We calculated the heat capacity at 300 K and shear modulus of 9 crystals that contain hafnium with PET-OMAD-S, using UPET 0.3.1. The results are given in the table. Mean atomic masses are taken from the formulas, not from the calculations.

| crystal | structure | isobaric heat capacity at 300 K (J/(K·mol of atoms)) | shear modulus (GPa) | mean atomic mass (u) |
|---|---|---|---|---|
| HfS2 | P2_1/c | 23 | 43.10 | 80.87 |
| HfInCu2 | Heusler | 25 | 48.40 | 105.10 |
| HfPdSi | half-Heusler | 23 | 53.74 | 104.33 |
| HfSnO4 | I4_1md | 19 | 73.90 | 60.20 |
| ZrHfSi2O8 | I-4m2 | 17 | 103.62 | 37.82 |
| HfB | rock salt | 20 | 107.43 | 94.65 |
| HfAl3B8 | P6/mmm | 16 | 116.89 | 28.83 |
| Hf2TiN3 | P-3m1 | 20 | 149.33 | 74.48 |
| ZrHf2B6 | R-3m | 17 | 207.47 | 57.01 |

Crystals with a higher heat capacity at 300 K mostly have a higher mean atomic mass as well. An exception is HfS2. Its heat capacity at 300 K is higher than that of HfB (23 J/(K·mol of atoms) against 20 J/(K·mol of atoms)), but its mean atomic mass is lower: 80.87 u against 94.65 u. The 3 crystals that contain boron have a mean heat capacity at 300 K of 18 J/(K·mol of atoms). The others have a mean of 21 J/(K·mol of atoms).